**Calculated maximum atomic spin moment and lattice parameter a for crystals of space group P4mm that contain chlorine**

Using VASP 6.6.1 with rev-vdW-DF2, we calculated the maximum atomic spin moment and lattice parameter a of 6 crystals of space group P4mm that contain chlorine. The table summarises these values. The mean atomic mass is simply worked out from the formula, so it is not a result of the calculations.

| crystal | max. spin moment of an atom (μB) | mean atomic mass (u) | a (Å) |
|---|---|---|---|
| Cr2PCl | 0.50 | 43 | 3.425 |
| Fe2PCl | 2.08 | 45 | 3.439 |
| Fe2AsCl | 2.29 | 56 | 3.439 |
| Mn2PCl | 3.34 | 44 | 3.856 |
| Mn2BiCl | 3.39 | 89 | 3.892 |
| Mn2SbCl | 3.43 | 67 | 3.933 |

There is a general tendency for the maximum atomic spin moment to be larger in crystals whose lattice parameter a is larger. The lattice parameter a ranges from 3.425 Å for Cr2PCl up to 3.933 Å for Mn2SbCl.

The mean lattice parameter a is 3.894 Å among the 3 crystals that contain manganese and 3.434 Å among the rest. Cr2PCl and Fe2AsCl have nearly the same lattice parameter a (3.425 Å and 3.439 Å), yet their values of maximum atomic spin moment differ clearly: 0.50 μB against 2.29 μB.